### Calculated surface energy, electron affinity and minimum direct gap of films with (110) faces that contain nitrogen

The table that follows reports the surface energy, electron affinity and minimum direct gap of 10 films with (110) faces that contain nitrogen, each calculated with PBEsol in VASP.

```
crystal         crystal structure    film  surface energy (J/m²)  electron affinity (eV)  minimum direct gap (eV)
MgSiN2(110)                 I-42d   8.2 Å                  2.221                    2.82                      2.7
LaTaN2O(110)                 Fmmm   5.6 Å                  1.227                    2.10                      2.0
TaNO(110)                  P2_1/c  10.5 Å                  1.841                    3.68                      1.7
GaAlN2(110)                P4/mmm  18.6 Å                  1.240                    3.65                      1.4
AlN(110)                rock salt  22.9 Å                  3.415                    3.35                      1.3
Sc3Al2N5(110)              I4/mmm   4.3 Å                  1.213                    2.38                      1.2
Sc3InN4(110)               P4/mmm   6.8 Å                  1.183                    2.78                      1.2
YSc3InN5(110)                I4mm   9.2 Å                  1.057                    2.89                      0.7
Sc2AlGaN4(110)             P4/mmm   8.7 Å                  1.066                    3.32                      0.5
Ga2AsN(110)                  C2/m   3.4 Å                  0.666                    4.25                      0.4
```

In general, the minimum direct gap is larger where the surface energy is higher, although the trend is not strict. Compare AlN(110) with LaTaN2O(110). The surface energy is higher for AlN(110) (3.415 J/m² against 1.227 J/m²), but the minimum direct gap of AlN(110) is smaller (1.3 eV against 2.0 eV).